# Calculated band gap, mean nearest-neighbour distance and density of crystals of space group P-4m2

For 8 crystals of space group P-4m2, the band gap, mean nearest-neighbour distance and density were calculated with vdW-DF-C09, using SIESTA 5.4.2, and are collected in the table below. The mean atomic mass is not a result of the calculations. It follows directly from the chemical formula.

| crystal | band gap (eV) | mean nearest-neighbour distance (Å) | density (g/cm³) | mean atomic mass (u) |
|---|---|---|---|---|
| Zn2SeS | 1.8 | 2.3545 | 4.8 | 60 |
| ZrHfS4 | 0.7 | 2.5308 | 5.5 | 66 |
| In2SbN | 0.0 | 2.4005 | 6.2 | 91 |
| ZrHfSe4 | 0.3 | 2.6641 | 6.9 | 98 |
| HfSiC2 | 0.0 | 2.0037 | 7.3 | 58 |
| ZrHfO4 | 4.1 | 2.0752 | 8.3 | 56 |
| Ni3Pt3P2 | 0.0 | 2.4971 | 13.3 | 103 |
| Ni3Pt3Pb2 | 0.0 | 2.7628 | 15.8 | 147 |

Crystals with a larger mean nearest-neighbour distance tend to have a higher mean atomic mass as well, though not without exception. An exception can be seen in ZrHfS4 and In2SbN. With a mean nearest-neighbour distance of 2.5308 Å against 2.4005 Å, ZrHfS4 has the larger mean nearest-neighbour distance, and still its mean atomic mass is lower: 66 u against 91 u for In2SbN.

Of the crystals in the table, Ni3Pt3Pb2 has the largest mean nearest-neighbour distance (2.7628 Å) and HfSiC2 has the smallest mean nearest-neighbour distance (2.0037 Å). Along the series ZrHfO4 2.0752 Å, ZrHfS4 2.5308 Å, ZrHfSe4 2.6641 Å, where one element moves down its group, the mean nearest-neighbour distance rises at each step.